### Elastic constant C44 and maximum zone-centre phonon frequency without LO shift of crystals that contain tin

For 11 crystals that contain tin, the table gives the elastic constant C44 and maximum zone-centre phonon frequency without LO shift that PBE calculations in VASP yield. The calculations do not produce the mean atomic mass. It follows from the formula.

| crystal | structure | C44 (GPa) | max. phonon at Γ, no LO shift (cm⁻¹) | mean atomic mass (u) |
|---|---|---|---|---|
| Sn4PbSe5 | I4/mmm | 17.1 | 138.41 | 107.7 |
| MgSnTe2 | P4/mmm | 17.5 | 106.08 | 99.6 |
| Fe2SnPbO6 | R3 | 34.2 | 586.21 | 53.4 |
| Sn5C3 | P-43m | 41.1 | 455.12 | 78.7 |
| ZnSnO3 | R32 | 46.8 | 619.84 | 46.4 |
| Si2Sn | I-4m2 | 52.0 | 426.92 | 58.3 |
| Li2MnSn | Heusler | 53.2 | 365.18 | 46.9 |
| Si7Sn | P-43m | 64.3 | 470.46 | 39.4 |
| Cd2GeSnO6 | R3 | 70.4 | 666.97 | 51.2 |
| SnSiO4 | I4_1/amd | 77.3 | 954.11 | 35.1 |
| MgSnN2 | P-4m2 | 88.8 | 575.02 | 42.8 |

- The maximum zone-centre phonon frequency without LO shift ranges from 106.08 cm⁻¹ for MgSnTe2 to 954.11 cm⁻¹ for SnSiO4.
- When we move to crystals whose mean atomic mass is higher, the maximum zone-centre phonon frequency without LO shift mostly becomes lower.
- The tendency does not hold for Cd2GeSnO6 and Si7Sn. Although Cd2GeSnO6 has a higher mean atomic mass (51.2 u against 39.4 u), its maximum zone-centre phonon frequency without LO shift is higher than that of Si7Sn (666.97 cm⁻¹ against 470.46 cm⁻¹).
- If we average over the 4 crystals that contain oxygen, we obtain a maximum zone-centre phonon frequency without LO shift of 706.78 cm⁻¹. The remaining crystals give 362.46 cm⁻¹.